## Results for single layers: mean nearest-neighbour distance, energy above the bulk and ionisation energy

This section turns to 7 single layers, whose mean nearest-neighbour distance, energy above the bulk and ionisation energy were computed with PBE+D3(BJ) as implemented in VASP and are listed in the table that follows.

```
crystal     mean nearest-neighbour distance (Å)  energy above the bulk (J/m²)  ionisation energy (eV)
BiSbI6                                     3.04                           0.2                   6.195
Sn2Se3S                                    2.66                           0.4                   5.971
ZrPtSn2Se8                                 2.61                           0.4                   5.682
WMo2Se6                                    2.53                           0.6                   5.208
WS3                                        2.21                           0.4                   5.814
ZnPS3                                      2.14                           0.3                   6.011
TeSeO6                                     1.86                           0.2                   9.132
```

Of all the crystals listed, TeSeO6 shows the highest ionisation energy (9.132 eV), while the lowest ionisation energy belongs to WMo2Se6 (5.208 eV). Broadly speaking, the ionisation energy falls as the energy above the bulk rises in this set, so that crystals with a higher energy above the bulk mostly show a lower ionisation energy.